The table lists the densities of states near the Fermi level of 9 crystals of space group Pm that contain silicon, calculated with MS2 in VASP 6.6.1. Relaxation of the structures was done first, with PBEsol. The mean atomic mass column follows directly from each formula.

| crystal | mean atomic mass (u) | DOS within 0.2 eV of the Fermi level (states/eV per atom) |
|---|---|---|
| Ti2CoPdSi4 | 47 | 0.344 |
| Ti2NiPtSi4 | 58 | 0.394 |
| Ti3TaSi3Ge | 60 | 0.550 |
| ZrNb2PdSi4 | 62 | 0.416 |
| Ni3PtSiGe3 | 77 | 0.300 |
| Ni2Pt2Si3Ge | 83 | 0.304 |
| NiIrSiGe | 88 | 0.347 |
| CoPtIr2Si4 | 94 | 0.245 |
| Pt3IrSi4 | 111 | 0.224 |

Density of states near the Fermi level ranges from 0.224 states/eV per atom for Pt3IrSi4 to 0.550 states/eV per atom for Ti3TaSi3Ge. Where the mean atomic mass is higher, the density of states near the Fermi level is mostly lower. ZrNb2PdSi4 and Ti2CoPdSi4 do not fit. The mean atomic mass is higher for ZrNb2PdSi4 (62 u against 47 u), while the density of states near the Fermi level of ZrNb2PdSi4 is higher (0.416 states/eV per atom against 0.344 states/eV per atom). Averaged over the 3 crystals that contain titanium, the density of states near the Fermi level is 0.429 states/eV per atom. For the remaining crystals it is 0.306 states/eV per atom.